Mean nearest-neighbour distance, band gap and density of crystals of space group P-3m1 that contain oxygen

The table lists the mean nearest-neighbour distance, band gap and density of 10 crystals of space group P-3m1 that contain oxygen, calculated with r2SCAN in the unnamed plane-wave code.

| crystal | mean nearest-neighbour distance (Å) | band gap (eV) | density (g/cm³) |
|---|---|---|---|
| K2HfPbO4 | 2.3056 | 0.0 | 5.873 |
| Zr2NbO6 | 2.1723 | 0.0 | 6.375 |
| Mg2CdO3 | 2.1575 | 2.7 | 5.486 |
| Mn2NiO3 | 2.1529 | 1.8 | 5.923 |
| ZrGe3Sn2O9 | 2.0725 | 2.7 | 5.538 |
| HfAu2PbO4 | 2.0684 | 0.0 | 10.674 |
| ScAl2GaO6 | 1.9000 | 4.2 | 4.427 |
| WMo2O9 | 1.8951 | 0.4 | 5.276 |
| HfCdCu2O4 | 1.8865 | 0.0 | 7.125 |
| Y2CN2O2 | 1.7972 | 4.4 | 4.260 |

As a tendency, the band gap and the density move in opposite directions. The tendency does not hold for ZrGe3Sn2O9 and WMo2O9. Although ZrGe3Sn2O9 has a larger band gap, 2.7 eV against 0.4 eV, its density of 5.538 g/cm³ is higher than the 5.276 g/cm³ of WMo2O9. Crystals that contain hafnium, 3 in number, have a mean band gap of 0.0 eV, while the rest average 2.3 eV.